Computed mean nearest-neighbour distance, maximum zone-centre phonon frequency without LO shift and elastic constant C33 for crystals that contain gallium

Below are 15 crystals that contain gallium. The mean nearest-neighbour distance, maximum zone-centre phonon frequency without LO shift and elastic constant C33 shown for them are MACE-MPA-0+D3(BJ) results from MACE.

\begin{tabular}{lrrr}
\hline
crystal & mean nearest-neighbour distance (Å) & max. phonon at Γ, no LO shift (cm⁻¹) & C33 (GPa) \\
\hline
AlGaCu2O4 (R-3m) & 1.887 & 747 & 480 \\
Al2GaInO6 (P-3m1) & 1.920 & 725 & 335 \\
Ca2TaGaN4 (P4mm) & 2.021 & 718 & 210 \\
ScAl2GaN4 (P4mm) & 2.024 & 714 & 336 \\
Sc2AlGaO6 (R-3) & 1.939 & 702 & 191 \\
ScGaO3 (P3m1) & 1.933 & 678 & 70 \\
NbGaO4 (P-4m2) & 1.940 & 673 & 245 \\
ScGa3O6 (R3) & 1.950 & 655 & 271 \\
YSc3GaN5 (R3m) & 2.233 & 630 & 407 \\
GaCu2BS4 (I-4) & 2.064 & 567 & 133 \\
GaInS2 (P3m1) & 2.448 & 323 & 59 \\
Ga8Te3Se3S2 (P3m1) & 2.471 & 296 & 49 \\
GaSbI3Cl3 (P3) & 2.582 & 287 & 10 \\
Al2GaInSe6 (R3) & 2.532 & 275 & 112 \\
GaIn4As5 (R3m) & 2.595 & 246 & 105 \\
\hline
\end{tabular}

In the table, AlGaCu2O4 has the highest elastic constant C33. That value is 480 GPa. At the other end sits GaSbI3Cl3, with 10 GPa. The elastic constant C33 and the maximum zone-centre phonon frequency without LO shift tend to move together. A higher elastic constant C33 usually comes with a higher maximum zone-centre phonon frequency without LO shift. There can be exceptions. YSc3GaN5 and Ca2TaGaN4 break the pattern. The elastic constant C33 of YSc3GaN5 is higher: 407 GPa against 210 GPa. But its maximum zone-centre phonon frequency without LO shift is lower: 630 cm⁻¹ against 718 cm⁻¹. Look at the 3 crystals that contain sulfur. On average their elastic constant C33 is 80 GPa. For the rest it is 231 GPa.